Calculated mean nearest-neighbour distance and formation energy of crystals that contain niobium

Listed below are 9 crystals that contain niobium with their mean nearest-neighbour distance and formation energy, as obtained from PBE calculations in Quantum ESPRESSO. Unlike the other quantities, the mean atomic mass requires no calculation beyond the formula.

```
crystal           mean nearest-neighbour distance (Å)  formation energy (eV/atom)  mean atomic mass (u)
NbAlC2 (P-6)                                   2.0849                       0.414                    36
TaNb5W6 (Cm)                                   2.7620                      -0.052                   146
ZrNb3N4 (Pm-3m)                                2.2311                      -1.179                    53
NbGe2 (P6_222)                                 2.6886                      -0.349                    79
Nb2CN (Pmm2)                                   2.2430                      -0.713                    53
Na2TaNbO6 (P4/m)                               2.1044                      -2.557                    42
NbMnB (P-62m)                                  2.2844                      -0.599                    53
YNbSi2O8 (I-4m2)                               1.7302                      -2.863                    30
Nb2WMo (Cmm2)                                  2.7479                      -0.052                   116
```

The mean nearest-neighbour distance is largest for TaNb5W6 (2.7620 Å) and smallest for YNbSi2O8 (1.7302 Å). Where the mean nearest-neighbour distance is larger, the mean atomic mass is mostly higher as well.